The 15 crystals of two elements considered here were each calculated with MACE-MPA-0, using MACE 0.3.16, and their elastic constant C11 and density are collected in the table.

\begin{tabular}{lrr}
\hline
crystal & C11 (GPa) & density (g/cm³) \\
\hline
PrB6 (Pm-3m) & 402.3 & 4.7 \\
SiC (P-6m2) & 348.5 & 3.0 \\
Cu4Pt (R-3m) & 270.9 & 11.5 \\
TaCu5 (R-3c) & 246.0 & 10.5 \\
NiSi2 (fluorite) & 219.6 & 4.7 \\
Fe3Mo (Cu3Au type) & 206.1 & 9.4 \\
Ti5Ni3 (P4/mmm) & 193.9 & 6.0 \\
FeCu3 (Fm-3m) & 148.0 & 8.4 \\
PtSe2 (Pa-3) & 144.3 & 9.8 \\
Ge9Sn (R3m) & 120.2 & 5.2 \\
InPd (CsCl type) & 116.9 & 10.3 \\
NbFe3 (Cu3Au type) & 109.0 & 8.6 \\
AgTe3 (Im-3m) & 101.3 & 7.0 \\
GeS (R3m) & 90.2 & 4.1 \\
KBi2 (cubic Laves) & 36.0 & 6.9 \\
\hline
\end{tabular}

No clear relation between elastic constant C11 and density is apparent in this table.